Below are the work function and density of states near the Fermi level of 9 films that contain vanadium. None of these numbers comes from experiment. They were all calculated in VASP 6.6.1 at the r2SCAN level. Keep in mind where the structures come from. They were relaxed earlier with PBE.

| crystal | crystal structure | film | work function (eV) | DOS within 0.2 eV of the Fermi level (states/eV per atom) |
|---|---|---|---|---|
| Zr3Ti2VC6(010) | C2/m | 4.8 Å | 3.489 | 0.52 |
| Ta2VC3(001) | Immm | 14.0 Å | 3.882 | 0.53 |
| V2CN(110) | P4/mmm | 8.3 Å | 3.962 | 0.77 |
| V2NiB3(001) | – | 9 Å, Ni at the surface | 5.272 | 0.50 |
| VPt2(001) | Immm | 16.8 Å | 5.250 | 1.00 |
| VP(11-20) | NiAs type | 11.0 Å | 4.541 | 0.85 |
| VB2(11-20) | P6/mmm | 4.5 Å | 5.411 | 0.48 |
| VAl3(100) | I4/mmm | 9.4 Å | 4.415 | 0.59 |
| VB(001) | – | 9 Å, V at the surface | 3.919 | 0.40 |

Now compare density of states near the Fermi level and work function. In this table there is no clear relation between them. Look at the 3 crystals that contain boron. On average their density of states near the Fermi level is 0.46 states/eV per atom. For all the others it is 0.71 states/eV per atom. Which crystal has the highest density of states near the Fermi level? It is VPt2(001), at 1.00 states/eV per atom. The lowest belongs to VB(001), at 0.40 states/eV per atom.